Log entry, crystals with the rock-salt structure: density, density of states near the Fermi level and volume per atom

This table holds the density, density of states near the Fermi level and volume per atom for 15 crystals with the rock-salt structure. None of it is measured: the numbers were computed with rSCAN, using GPAW. Keep in mind that the mean atomic mass is fixed by the formula and is not an output of the calculations.

| crystal | density (g/cm³) | DOS within 0.2 eV of the Fermi level (states/eV per atom) | volume per atom (Å³) | mean atomic mass (u) |
|---|---|---|---|---|
| YAs | 5.531 | 0.08 | 24.594 | 81.91 |
| LaBi | 7.791 | 0.09 | 37.074 | 173.94 |
| HfC | 12.664 | 0.12 | 12.489 | 95.25 |
| TiC | 4.922 | 0.13 | 10.101 | 29.94 |
| ZrC | 6.609 | 0.13 | 12.969 | 51.62 |
| ScBi | 7.749 | 0.16 | 27.208 | 126.97 |
| AlAs | 4.656 | 0.35 | 18.173 | 50.95 |
| CdTe | 7.113 | 0.35 | 28.015 | 120.00 |
| YS | 4.781 | 0.44 | 21.008 | 60.48 |
| CuTe | 7.801 | 0.48 | 20.344 | 95.57 |
| YSe | 5.859 | 0.49 | 23.787 | 83.94 |
| GaAs | 6.351 | 0.53 | 18.910 | 72.32 |
| InAs | 6.882 | 0.54 | 22.892 | 94.87 |
| LaS | 5.575 | 0.55 | 25.463 | 85.48 |
| InSb | 6.997 | 0.60 | 28.073 | 118.29 |

The volume per atom and the mean atomic mass mostly rise together here, with a few crystals out of step. For YS and HfC the rule breaks down. The volume per atom is 21.008 Å³ for YS and 12.489 Å³ for HfC, while the mean atomic mass is 60.48 u for YS and 95.25 u for HfC, so the mean atomic mass of YS is lower. YAs and CuTe are another exception: YAs has the larger volume per atom (24.594 Å³ against 20.344 Å³), yet its mean atomic mass is lower (81.91 u against 95.57 u). The 3 crystals that contain carbon have a mean volume per atom of 11.853 Å³. The others average 24.628 Å³. Of all the entries, LaBi has the largest volume per atom, at 37.074 Å³, and TiC has the smallest, at 10.101 Å³.